What follows are the calculated mean nearest-neighbour distance, band gap and ionisation energy of 11 films that contain caesium. The method was PBE, and the program was GPAW 26.7.0.

```
crystal            crystal structure                     film  mean nearest-neighbour distance (Å)  band gap (eV)  ionisation energy (eV)
Cs2PdC2(11-20)                 P-3m1                    8.6 Å                               2.1666            0.8                     2.4
Cs2ScInF6(110)                 Fm-3m                   13.4 Å                               2.2743            3.7                     5.5
CsNaF2(11-20)                   R-3m                    5.7 Å                               2.4656            4.0                     5.1
Cs2GaAgCl6(11-20)              P-3m1                   14.8 Å                               2.6375            2.2                     5.6
CsMgCl3(11-20)              P6_3/mmc                    7.4 Å                               2.6944            4.8                     6.8
CsGeBr2Cl(010)                    Cm                   12.0 Å                               2.7225            2.6                     5.9
Cs2CaZnBr6(110)                Fm-3m                   11.8 Å                               2.8332            2.6                     6.2
Cs2SnI6(111)                   Fm-3m                   13.9 Å                               3.1777            0.5                     5.7
Cs2RbTlI4(11-20)                   –  11 Å, Tl at the surface                               3.5692            3.5                     5.3
CsRbI2(11-20)                   R-3m                   13.5 Å                               3.7117            3.4                     5.1
CsI(110)                   CsCl type                    9.9 Å                               3.9998            3.3                     4.9
```

There is no clear link between the band gap and the mean nearest-neighbour distance in these crystals. Of all the crystals here, CsI(110) has the largest mean nearest-neighbour distance, at 3.9998 Å. Cs2PdC2(11-20) has the smallest, at 2.1666 Å.